**Point defects in crystals that contain silicon: calculated maximum shift of a host atom, defect formation energy, outward shift of the neighbours and density of states near the Fermi level**

The table below lists the maximum shift of a host atom, defect formation energy, outward shift of the neighbours and density of states near the Fermi level of 13 point defects in crystals that contain silicon, all of which were calculated with PBEsol in VASP.

```
crystal     crystal structure                                             defect  max. shift of a host atom (Å)  defect formation energy (eV)  mean outward shift of neighbours (Å)  DOS within 0.4 eV of the Fermi level (states/eV per atom)
MoSi4C5                  P3m1  Mo-on-Si antisite (site 2 of 4), cell of 40 atoms                            0.1                         3.779                                 0.093                                                       0.29
CoNiSi4                  Pmmn                Co-on-Ni antisite, cell of 24 atoms                            0.0                        -0.307                                -0.022                                                       0.23
Si2Ge3C                    Cm         Si vacancy (next to 2 C), cell of 35 atoms                            0.5                         1.895                                 0.472                                                       0.21
ZrHfTi2Si8                 Pm         Ti vacancy (site 2 of 2), cell of 23 atoms                            0.2                         3.225                                -0.079                                                       0.29
NbSi3C4                  P3m1                Si-on-Nb antisite, cell of 32 atoms                            0.2                        -0.912                                -0.161                                                       0.20
TaSi4C5                  P3m1         Si vacancy (site 2 of 4), cell of 39 atoms                            0.2                         5.452                                 0.173                                                       0.24
SiGe2Sn                   R3m  Sn-on-Si antisite (site 2 of 2), cell of 32 atoms                            0.1                        -0.058                                 0.146                                                       0.09
Co3NiSi8                 Cmmm  Ni-on-Co antisite (site 2 of 2), cell of 24 atoms                            0.0                         0.188                                 0.024                                                       0.22
TaSiC2                    R3m                 C-on-Si antisite, cell of 28 atoms                            0.3                         4.243                                -0.270                                                       0.37
PdPtSi                   Amm2        Pd vacancy (11-fold site), cell of 26 atoms                            0.1                         1.297                                -0.005                                                       0.21
SrAl2Si2                P-3m1                       Si vacancy, cell of 29 atoms                            0.2                         1.745                                -0.059                                                       0.23
YNi2Si2                I4/mmm                        Y vacancy, cell of 24 atoms                            0.0                         5.067                                -0.005                                                       0.63
Ta3Ni2Si                Fd-3m                Ta-on-Ni antisite, cell of 24 atoms                            0.1                         1.942                                 0.064                                                       0.85
```

The calculated defect formation energy reaches its largest value for the Si vacancy in TaSi4C5, namely 5.452 eV, and its smallest for the Si-on-Nb antisite in NbSi3C4, namely -0.912 eV. As a rule, though not without exceptions, the crystals with a higher defect formation energy are also those with a higher density of states near the Fermi level. An exception to the trend appears when the Si vacancy in TaSi4C5 is compared with the Ta-on-Ni antisite in Ta3Ni2Si. The defect formation energy of the Si vacancy in TaSi4C5, 5.452 eV, is higher than that of the Ta-on-Ni antisite in Ta3Ni2Si, 1.942 eV, and still its density of states near the Fermi level is lower, 0.24 states/eV per atom against 0.85 states/eV per atom. The defect energies are for neutral defects, with atoms exchanged against the pure elements.